The table below lists the maximum gap near the Fermi level and maximum atomic spin moment of 15 point defects in crystals that contain oxygen, all calculated with PBE+D3(BJ) in SIESTA. The crystal structures used here had been relaxed beforehand with PBEsol.

```
crystal	crystal structure	defect	max. gap near the Fermi level (eV)	max. spin moment of an atom (μB)
K2HgO2	I4/mmm	Al-doped, cell of 25 atoms	0.9	0.40
In2CdO4	spinel	Cd vacancy, cell of 27 atoms	1.0	0.48
SrAu2O4	I4_1/a	Au vacancy, cell of 27 atoms	1.2	0.52
GaInO3	P6_3/mmc	Ga vacancy, cell of 29 atoms	1.4	0.50
Al2GaInO6	R3	8.33% N	1.9	0.62
AlGaIn2O6	P-6m2	In vacancy, cell of 29 atoms	1.9	0.36
Zn2Al3InO8	Cm	Al vacancy (site 3 of 3), cell of 27 atoms	2.1	0.53
GaNO4	I-4	Sn-doped, cell of 24 atoms	2.1	0.31
MgGa2O4	spinel	Mg vacancy, cell of 27 atoms	2.8	0.48
Al3InO6	R3	Sn-doped, cell of 40 atoms	2.8	0.31
Al4SnO8	C2/m	Al vacancy (4-fold site), cell of 25 atoms	3.1	0.61
Lu2O3	Ia-3	Lu vacancy (site 2 of 2), cell of 39 atoms	4.0	0.19
AlH6ClO4	C2/c	S-doped, cell of 48 atoms	4.0	0.85
Mg4ZnO5	C2/m	25% Li	4.0	0.33
BaAl2Si2O8	P-3	Ga-doped, cell of 39 atoms	4.9	0.45
```

Of the crystals in the table, Ga-doped BaAl2Si2O8 has the largest maximum gap near the Fermi level, 4.9 eV, and Al-doped K2HgO2 the smallest, 0.9 eV. Knowing the maximum atomic spin moment of a crystal here tells us little about its maximum gap near the Fermi level. A mean maximum gap near the Fermi level of 1.8 eV is found for the 6 crystals that contain indium, and one of 3.0 eV for the rest.